### Surface energy, work function and density of states near the Fermi level for a set of films that contain titanium

Each row gives one of 10 films that contain titanium. The columns hold the surface energy, work function and density of states near the Fermi level, as calculated with r2SCAN in the unnamed plane-wave code.

| crystal | crystal structure | film | surface energy (J/m²) | work function (eV) | DOS within 0.2 eV of the Fermi level (states/eV per atom) |
|---|---|---|---|---|---|
| LiTiO2(100) | I4_1/amd | 10.2 Å | 1.180 | 1.921 | 0.35 |
| ZrTiSi2(010) | Pmn2_1 | 6.8 Å | 2.499 | 2.605 | 0.46 |
| Hf2TiCN2(010) | Imm2 | 9.0 Å | 1.616 | 2.617 | 0.25 |
| TiH2(110) | fluorite | 7.8 Å | 1.700 | 3.085 | 0.45 |
| Ti2N(100) | rutile | 5.0 Å | 2.870 | 3.430 | 1.41 |
| Ti3Sn(10-11) | P6_3/mmc | 10.3 Å | 1.984 | 3.485 | 1.19 |
| TiSi(010) | Pnma | 7.2 Å | 2.008 | 3.962 | 0.60 |
| TiCu(101) | P4/nmm | 8.3 Å | 2.411 | 4.362 | 0.89 |
| TiNbO4(100) | Cmmm | 13.2 Å | 0.776 | 4.722 | 0.43 |
| TiPt3(111) | Cu3Au type | 6.8 Å | 1.985 | 5.230 | 0.65 |

The surface energy ranges from 0.776 J/m² for TiNbO4(100) to 2.870 J/m² for Ti2N(100). In this table, the density of states near the Fermi level tends to be higher where the surface energy is higher. ZrTiSi2(010) and Ti3Sn(10-11) do not fit the tendency. The surface energy is 2.499 J/m² for ZrTiSi2(010) and 1.984 J/m² for Ti3Sn(10-11). The density of states near the Fermi level is 0.46 states/eV per atom for ZrTiSi2(010) and 1.19 states/eV per atom for Ti3Sn(10-11), so the density of states near the Fermi level of ZrTiSi2(010) is lower. Hf2TiCN2(010) and TiNbO4(100) form a further exception. Hf2TiCN2(010) has the higher surface energy, 1.616 J/m² against 0.776 J/m², yet its density of states near the Fermi level is lower, 0.25 states/eV per atom against 0.43 states/eV per atom.